Density of states near the Fermi level, maximum atomic spin moment and degree of spin polarisation near the Fermi level calculated for crystals of two elements

The density of states near the Fermi level, maximum atomic spin moment and degree of spin polarisation near the Fermi level shown here were obtained from BLYP calculations in SIESTA for 14 crystals of two elements. The atomic positions and cell shapes came from an earlier relaxation with PBEsol.

| crystal | structure | DOS within 0.2 eV of the Fermi level (states/eV per atom) | max. spin moment of an atom (μB) | degree of spin polarisation (%) |
|---|---|---|---|---|
| Co2Mo | cubic Laves | 1.7 | 0.56 | 18.9 |
| Ni3Pt | Cu3Au type | 1.6 | 0.66 | 66.9 |
| Zr7V | P-6m2 | 1.0 | 1.24 | 6.3 |
| CoCu3 | Pmmm | 0.8 | 1.46 | 63.4 |
| Co3Cu2 | P-3m1 | 0.7 | 1.55 | 50.9 |
| VPt3 | Cu3Au type | 1.1 | 1.55 | 70.7 |
| CoNi | R-3m | 1.1 | 1.58 | 71.4 |
| Co3Rh | Cu3Au type | 1.4 | 1.61 | 41.5 |
| Co5Pd | R32 | 0.9 | 1.67 | 68.6 |
| MnAl | CsCl type | 1.0 | 1.77 | 82.3 |
| CoPd | C2/m | 1.1 | 1.85 | 79.1 |
| FeCo | P4/mmm | 1.1 | 2.39 | 48.8 |
| Fe3Pt | Cu3Au type | 1.1 | 2.66 | 51.0 |
| FePt | P4/mmm | 1.0 | 2.75 | 10.7 |

Of all the crystals in the table, FePt had the largest maximum atomic spin moment (2.75 μB), and Co2Mo had the smallest maximum atomic spin moment (0.56 μB). Across the table, the maximum atomic spin moment did not follow the density of states near the Fermi level in any clear way. Averaged over the 3 crystals that contain iron, the maximum atomic spin moment was 2.60 μB. For the other crystals it was 1.41 μB.